The table lists ionisation energy, surface energy and minimum direct gap for 10 films that contain magnesium, all calculated with PBE in GPAW.

```
crystal           crystal structure    film  ionisation energy (eV)  surface energy (J/m²)  minimum direct gap (eV)
MgTa2O6(001)               P4_2/mnm   4.6 Å                     7.5                   2.52                      1.7
Mg3CdO4(010)                   C2/m   6.2 Å                     4.7                   1.63                      1.0
MgGeN2(100)                  Pna2_1  11.1 Å                     4.8                   1.63                      1.3
MgO(10-10)                 wurtzite   5.7 Å                     5.6                   1.24                      3.1
MgSiN2(11-20)                  P3m1   6.2 Å                     5.0                   0.93                      1.9
Mg2ZnCdS4(11-20)               P3m1   8.1 Å                     6.3                   0.42                      2.6
SrMgTeSe(11-20)                 R3m   8.7 Å                     4.6                   0.41                      1.8
SrMgF4(010)                  Cmc2_1  14.7 Å                     7.9                   0.36                      6.3
Mg4Te3Se(010)                    Cm   9.0 Å                     5.9                   0.29                      2.6
CsMgCl3(11-20)             P6_3/mmc  14.9 Å                     6.8                   0.14                      4.7
```

On the whole, the crystals with a larger minimum direct gap are those with a lower surface energy, with some exceptions. Compare MgO(10-10) with SrMgTeSe(11-20): MgO(10-10) has the larger minimum direct gap, 3.1 eV against 1.8 eV, and still its surface energy (1.24 J/m²) is higher than that of SrMgTeSe(11-20) (0.41 J/m²). On average, the surface energy is 1.80 J/m² for the 3 crystals that contain oxygen and 0.60 J/m² for the others. Of the crystals in the table, MgTa2O6(001) has the highest surface energy, 2.52 J/m², and CsMgCl3(11-20) the lowest surface energy, 0.14 J/m².